Calculated values of defect formation energy, maximum shift of a host atom and outward shift of the neighbours for a set of point defects in crystals that contain sulfur

Here you will find 7 point defects in crystals that contain sulfur together with their defect formation energy, maximum shift of a host atom and outward shift of the neighbours. Every value comes from a PBE+D3(BJ) calculation run in VASP.

| crystal | crystal structure | defect | defect formation energy (eV) | max. shift of a host atom (Å) | mean outward shift of neighbours (Å) |
|---|---|---|---|---|---|
| Ga8Se7S | P1 | Se vacancy (site 6 of 7), cell of 31 atoms | 2.851 | 0.22 | -0.208 |
| ReMoSn2S8 | P3m1 | S vacancy (site 2 of 8), cell of 35 atoms | 1.191 | 0.16 | -0.101 |
| WMoSe2S2 | Pm | Mo-on-W antisite (next to 4 S and 2 Se), cell of 24 atoms | -0.263 | 0.01 | -0.002 |
| TiSeS | P-3m1 | Se-on-S antisite, cell of 24 atoms | 0.436 | 0.04 | 0.037 |
| NiPS3 | C2/m | S-on-P antisite, cell of 30 atoms | 2.003 | 0.35 | 0.098 |
| Nb2TeS3 | P3m1 | Te vacancy, cell of 23 atoms | 1.464 | 0.35 | 0.124 |
| LiScS2 | P3m1 | S vacancy (site 1 of 6), cell of 35 atoms | 3.292 | 0.87 | 0.579 |

If you sort by outward shift of the neighbours, the S vacancy in LiScS2 comes out on top with 0.579 Å, while the Se vacancy in Ga8Se7S sits at the bottom with -0.208 Å. There is a general trend in the table for the outward shift of the neighbours to be larger where the maximum shift of a host atom is larger. An example that goes the other way: the maximum shift of a host atom of the Se vacancy in Ga8Se7S (0.22 Å) is larger than that of the Mo-on-W antisite in WMoSe2S2 (0.01 Å), and still the Se vacancy in Ga8Se7S has a smaller outward shift of the neighbours, -0.208 Å compared with -0.002 Å. Of the crystals in the table, 3 contain selenium. Their mean outward shift of the neighbours is -0.058 Å, while the rest average 0.175 Å. The defects are neutral, and their energies are for atoms exchanged with the pure elements.